## Calculated band gaps, crystals that contain oxygen

Calculations with PW91+U in VASP gave the band gaps of 15 crystals that contain oxygen, which are listed in the table. The structures used here had first been relaxed with PBEsol. No calculation was needed for the mean atomic mass, which followed from the formula.

```
crystal,structure,mean atomic mass (u),band gap (eV)
Li4ZrTiSi2O10,P4mm,21,3.8
KScTi2O6,Amm2,28,2.7
ZnSiO3,Cm,28,1.4
Ca3NbO4,Pm-3m,35,0.0
Sr2ZrTiO6,P4mm,41,3.0
KScSn2O6,Amm2,42,1.3
Ca3TaO4,Pm-3m,46,0.0
Sr2NiTeO6,I4/m,46,2.2
CdCu3O4,Pm,46,0.0
LaScO3,P3m1,46,3.6
CuRh2O4,spinel,48,0.0
LaFeO3,P3m1,49,1.4
CdFeO2,P4/mmm,50,0.0
La2CoGeO6,P4/mmm,51,0.0
LaYO3,P3m1,55,4.1
```

The mean band gap was 3.2 eV for the 3 crystals that contain titanium and 1.2 eV for the rest. In this set, the band gap did not follow the mean atomic mass in any clear way.